Minimum direct gap and effective electron mass for crystals of space group Pm

The following values are calculated, not measured: minimum direct gap and effective electron mass for 11 crystals of space group Pm, obtained with LDA in SIESTA. The crystal structures had been relaxed with PBE before these calculations.

| crystal | minimum direct gap (eV) | electron mass (mₑ) |
|---|---|---|
| AlGaIn2N4 | 0.7 | 0.10 |
| AlIn2BN4 | 0.9 | 0.16 |
| MgZn7O8 | 1.1 | 0.18 |
| ScAlIn2N4 | 1.2 | 0.19 |
| B3As3N8 | 0.9 | 0.40 |
| ScGa2BP4 | 0.9 | 0.46 |
| WSnO5 | 0.9 | 0.49 |
| Ba2SrTi3O9 | 2.7 | 0.78 |
| ZrSi4GeN8 | 2.5 | 0.81 |
| Ta3B3N8 | 1.3 | 1.16 |
| V3In3N8 | 1.3 | 1.32 |

The largest minimum direct gap in the table belongs to Ba2SrTi3O9 (2.7 eV), and the smallest to AlGaIn2N4 (0.7 eV). There is a general tendency for the minimum direct gap to be larger in crystals whose effective electron mass is larger, with some departures. One departure from the trend: WSnO5 has a larger effective electron mass than ScAlIn2N4 (0.49 mₑ versus 0.19 mₑ), while its minimum direct gap is smaller (0.9 eV versus 1.2 eV).